For 20 crystals of two elements, I give the Fermi velocity and density of states near the Fermi level below. These are calculated values, obtained with PBE as implemented in FLEUR MaX-R8.1. The mean atomic mass is not a calculated result. It follows directly from the formula.

| crystal | structure | mean atomic mass (u) | mean Fermi velocity (×10⁵ m/s) | DOS within 0.2 eV of the Fermi level (states/eV per atom) |
|---|---|---|---|---|
| Ca2N | R-3m | 31.39 | 4.6 | 0.305 |
| AgIr | WC type | 150.05 | 3.0 | 1.188 |
| AlAs | rock salt | 50.95 | 7.4 | 0.417 |
| FeNi3 | C2/m | 57.98 | 2.5 | 1.213 |
| InSi | rock salt | 71.45 | 12.0 | 0.505 |
| HfAl | WC type | 102.74 | 3.6 | 1.120 |
| Ni2Rh | CdI2 type | 73.43 | 2.8 | 1.549 |
| MoN | rock salt | 54.98 | 5.9 | 0.855 |
| FeNi3 | Pmmm | 57.98 | 2.6 | 1.035 |
| CrSb | NiAs type | 86.88 | 4.6 | 0.563 |
| RhRe | P4/mmm | 144.56 | 5.1 | 0.949 |
| LuGa3 | Cu3Au type | 96.03 | 8.0 | 0.380 |
| Hf2Pd | I4/mmm | 154.47 | 4.5 | 0.641 |
| PbC3 | P-4m2 | 60.81 | 6.5 | 0.377 |
| TaSb | NiAs type | 151.35 | 2.5 | 1.415 |
| CoO | rock salt | 37.47 | 1.0 | 1.997 |
| MoP | WC type | 63.46 | 6.0 | 0.406 |
| CoMo | CsCl type | 77.44 | 3.4 | 1.407 |
| Ni3Cu | I4/mmm | 59.91 | 2.1 | 1.256 |
| CoRh | R-3m | 80.92 | 3.5 | 1.478 |

InSi has the highest Fermi velocity here (12.0 ×10⁵ m/s), while CoO has the lowest (1.0 ×10⁵ m/s). The density of states near the Fermi level and the Fermi velocity tend to move in opposite directions in this table. I note an exception in InSi and Ca2N. The density of states near the Fermi level is 0.505 states/eV per atom for InSi and 0.305 states/eV per atom for Ca2N, and the Fermi velocity is 12.0 ×10⁵ m/s and 4.6 ×10⁵ m/s, so the Fermi velocity of InSi is higher. Likewise, Ni2Rh and Ni3Cu do not follow the pattern. The higher density of states near the Fermi level belongs to Ni2Rh (1.549 states/eV per atom vs. 1.256 states/eV per atom for Ni3Cu), while the Fermi velocity of Ni2Rh, 2.8 ×10⁵ m/s, is higher than that of Ni3Cu, 2.1 ×10⁵ m/s. The 4 crystals that contain nickel have a mean Fermi velocity of 2.5 ×10⁵ m/s. The others average 5.1 ×10⁵ m/s.